### Results for crystals that contain iridium: densities of states near the Fermi level

The calculations used vdW-DF-cx as implemented in SIESTA. They were carried out for 8 crystals that contain iridium. The table gives the resulting densities of states near the Fermi level. The calculations used structures relaxed earlier with PBEsol. Mean atomic masses come from the formulas alone. No calculation was needed for them.

```
crystal   structure  DOS within 0.2 eV of the Fermi level (states/eV per atom)  mean atomic mass (u)
TaCoIr         Imma                                                       1.41                   144
Pd3Ir2         Immm                                                       1.36                   141
IrRuSiGe     Pmn2_1                                                       0.31                    99
VIr          P4/mmm                                                       1.06                   122
CoIrMo         Imma                                                       1.41                   116
TiCoIr         Imma                                                       1.32                   100
Al2FeIr     Heusler                                                       0.65                    76
MnCoIr         Imma                                                       1.27                   102
```

Crystals with a higher density of states near the Fermi level mostly have a higher mean atomic mass as well. An exception appears with TiCoIr and VIr. With 1.32 states/eV per atom, TiCoIr has the higher density of states near the Fermi level, while VIr has 1.06 states/eV per atom. The mean atomic mass of TiCoIr, 100 u, is lower than the 122 u of VIr.